The table lists the substitution energy, distance to the site's neighbours and change in volume per atom of 8 point defects in crystals that contain titanium. All values were calculated with PET-OMat-S in UPET 0.3.1.

```json
[
  {"crystal": "Ba2TiNbO6", "crystal structure": "P4/mmm", "defect": "Ta-doped, cell of 40 atoms", "substitution energy (eV)": 0.77, "mean distance to neighbours (Å)": 2.03, "change in volume (%)": 0.943},
  {"crystal": "TiC", "crystal structure": "rock salt", "defect": "Hf-doped, cell of 32 atoms", "substitution energy (eV)": 0.14, "mean distance to neighbours (Å)": 2.23, "change in volume (%)": 1.601},
  {"crystal": "HfTi2MoN4", "crystal structure": "P3m1", "defect": "Nb-doped, cell of 32 atoms", "substitution energy (eV)": 1.03, "mean distance to neighbours (Å)": 2.23, "change in volume (%)": -0.441},
  {"crystal": "ZrHf3Ti2N6", "crystal structure": "C2/m", "defect": "Nb-doped, cell of 24 atoms", "substitution energy (eV)": 1.39, "mean distance to neighbours (Å)": 2.27, "change in volume (%)": 0.934},
  {"crystal": "Ti3V2Ge3", "crystal structure": "P6_3/mcm", "defect": "W-doped, cell of 32 atoms", "substitution energy (eV)": 0.79, "mean distance to neighbours (Å)": 2.64, "change in volume (%)": 0.690},
  {"crystal": "Ti3Al5Co4", "crystal structure": "Pm", "defect": "Hf-doped, cell of 24 atoms", "substitution energy (eV)": 0.14, "mean distance to neighbours (Å)": 2.76, "change in volume (%)": 1.728},
  {"crystal": "TiAu4", "crystal structure": "I4/m", "defect": "Mn-doped, cell of 30 atoms", "substitution energy (eV)": 0.98, "mean distance to neighbours (Å)": 2.90, "change in volume (%)": 0.018},
  {"crystal": "TiSb2", "crystal structure": "I4/mcm", "defect": "Sn-doped, cell of 24 atoms", "substitution energy (eV)": 0.16, "mean distance to neighbours (Å)": 2.96, "change in volume (%)": 0.067}
]
```

Crystals with a higher substitution energy mostly have a smaller change in volume per atom. Compare Nb-doped ZrHf3Ti2N6 with Mn-doped TiAu4. The substitution energy is higher for Nb-doped ZrHf3Ti2N6 (1.39 eV against 0.98 eV). The change in volume per atom is larger for Nb-doped ZrHf3Ti2N6 (0.934 % against 0.018 %). This runs against the tendency. Every defect is neutral. The pure elements serve as the source and sink of the exchanged atoms.